# Crystals of space group I4/mmm and their formation energy and mean nearest-neighbour distance

Calculations with SCAN in VASP provide the formation energy and mean nearest-neighbour distance of 9 crystals of space group I4/mmm, which are given in the table below. Unlike the other columns, the mean atomic mass is not calculated but taken from the formula.

| crystal | formation energy (eV/atom) | mean nearest-neighbour distance (Å) | mean atomic mass (u) |
|---|---|---|---|
| Cs2Pb2I5Br | −1.3157 | 3.341 | 139.46 |
| ZrGa3 | −0.5657 | 2.739 | 75.10 |
| MoSi2 | −0.4558 | 2.586 | 50.71 |
| Sn4PbSe5 | −0.4155 | 2.973 | 107.69 |
| HfSi2 | −0.2645 | 2.659 | 78.22 |
| CaGe2 | −0.1903 | 2.538 | 61.78 |
| CaC2 | −0.1857 | 1.693 | 21.37 |
| Al4Cu | −0.1098 | 2.666 | 34.29 |
| CaSi2 | 0.1055 | 2.434 | 32.08 |

Of the crystals listed, CaSi2 has the highest formation energy, 0.1055 eV/atom, and Cs2Pb2I5Br the lowest, −1.3157 eV/atom. A tendency can be seen in the table: a higher formation energy mostly comes with a lower mean atomic mass. Sn4PbSe5 and ZrGa3 form an exception: with formation energy values of −0.4155 eV/atom and −0.5657 eV/atom, the mean atomic mass of Sn4PbSe5 (107.69 u) is higher than that of ZrGa3 (75.10 u). Along CaC2 −0.1857 eV/atom, CaSi2 0.1055 eV/atom, CaGe2 −0.1903 eV/atom, where one element descends its group, the formation energy does not move steadily up or down.